Minimum optical phonon frequency, density, maximum zone-centre phonon frequency without LO shift and mean nearest-neighbour distance of crystals of two elements

The table lists 10 crystals of two elements with their minimum optical phonon frequency, density, maximum zone-centre phonon frequency without LO shift and mean nearest-neighbour distance. Every value comes from my MACE-MPA-0+D3(BJ) calculations in MACE.

```
crystal  structure  min. optical phonon at Γ (cm⁻¹)  density (g/cm³)  max. phonon at Γ, no LO shift (cm⁻¹)  mean nearest-neighbour distance (Å)
AsS2          C2/m                           -75.49            3.450                                448.63                               2.1896
AgCl      wurtzite                            10.50            4.449                                216.86                               2.5848
AuI       P4_2/ncm                            15.53            8.505                                200.00                               2.6485
LiI       wurtzite                            28.16            3.599                                315.11                               2.7160
MgTe      wurtzite                            31.50            3.817                                255.27                               2.7779
B2S3        P3_121                            51.20            2.194                                902.83                               1.8064
ZnSe      wurtzite                            53.38            5.229                                212.03                               2.4597
ZrS3        P2_1/m                            63.24            3.751                                490.47                               2.3417
InF3     ReO3 type                           111.68            3.869                                520.82                               2.0967
HfSe2    CdI2 type                           121.57            7.787                                212.42                               2.6673
```

As far as I can see, maximum zone-centre phonon frequency without LO shift tends to drop as density rises in this set. One case that goes against this is InF3 and LiI: InF3 has the higher density of the two (3.869 g/cm³ against 3.599 g/cm³), yet its maximum zone-centre phonon frequency without LO shift of 520.82 cm⁻¹ is higher than the 315.11 cm⁻¹ of LiI. If I take only the 3 crystals that contain sulfur, the density averages 3.132 g/cm³. The others average 5.322 g/cm³. The density ranges from 2.194 g/cm³ for B2S3 up to 8.505 g/cm³ for AuI. In the phonon table, I've written imaginary frequencies as negative numbers. Any negative entry therefore means the structure is not stable in this form.